### Calculated effective electron mass and minimum direct gap of crystals that contain calcium

Using GPAW at the LDA level, I obtained the effective electron mass and minimum direct gap for 6 crystals that contain calcium, as tabulated below. The structures used here had been relaxed beforehand with r2SCAN, a different method. The mean atomic mass is taken from the formula of each crystal and does not come from the computations.

| crystal | structure | electron mass (mₑ) | mean atomic mass (u) | minimum direct gap (eV) |
|---|---|---|---|---|
| CaCO3 | R-3c | 1.7 | 20.0 | 5.07 |
| Ca2TiSiO6 | Fm-3m | 1.0 | 25.2 | 2.43 |
| Ca3SeS2 | P-6m2 | 0.6 | 43.9 | 2.46 |
| Ca3LiMgB3N6 | R-3m | 0.4 | 19.1 | 2.59 |
| CaAlInTe2S2 | C2 | 0.3 | 71.6 | 2.11 |
| CaHgSO | P6_3mc | 0.2 | 72.2 | 0.67 |

Crystals with a larger effective electron mass tend to have a larger minimum direct gap as well. An exception: Ca2TiSiO6 has a larger effective electron mass than Ca3LiMgB3N6 (1.0 mₑ against 0.4 mₑ), yet its minimum direct gap of 2.43 eV is smaller than the 2.59 eV of Ca3LiMgB3N6. At the upper end of the effective electron mass values lies CaCO3 with 1.7 mₑ. At the lower end lies CaHgSO with 0.2 mₑ. I find a mean effective electron mass of 0.4 mₑ for the 3 crystals that contain sulfur, and of 1.0 mₑ for all others.